Calculated values of formation energy, mean nearest-neighbour distance and band gap for 11 crystals that contain lanthanum follow. Method: r2SCAN. Program: VASP 6.6.1.

```
crystal,structure,formation energy (eV/atom),mean nearest-neighbour distance (Å),band gap (eV)
SrLaAuSi3,Amm2,-0.73,2.677,0.000
La3Ga2InPt3,Amm2,-1.12,2.844,0.000
La2AsN,Fd-3m,-1.56,2.809,0.000
K3LaI6,Fm-3m,-1.76,3.442,3.765
LaAgSeO,P3m1,-1.87,2.466,0.285
Cs3LaBr6,Fm-3m,-2.21,3.277,4.736
LaAuO2,Pnnm,-2.30,2.124,2.627
LaFeO3,R3m,-2.77,2.060,1.570
La2LuInO6,R3,-3.25,2.225,3.962
La2AlGaO6,R-3,-3.35,2.021,4.769
LaY3Ta2Nb2O16,C2,-3.54,1.963,4.176
```

In most cases, the band gap is smaller where the formation energy is higher. One case against the trend: for K3LaI6 the formation energy is -1.76 eV/atom and the band gap is 3.765 eV, for LaFeO3 the formation energy is -2.77 eV/atom and the band gap is 1.570 eV. The higher formation energy here comes with the larger band gap.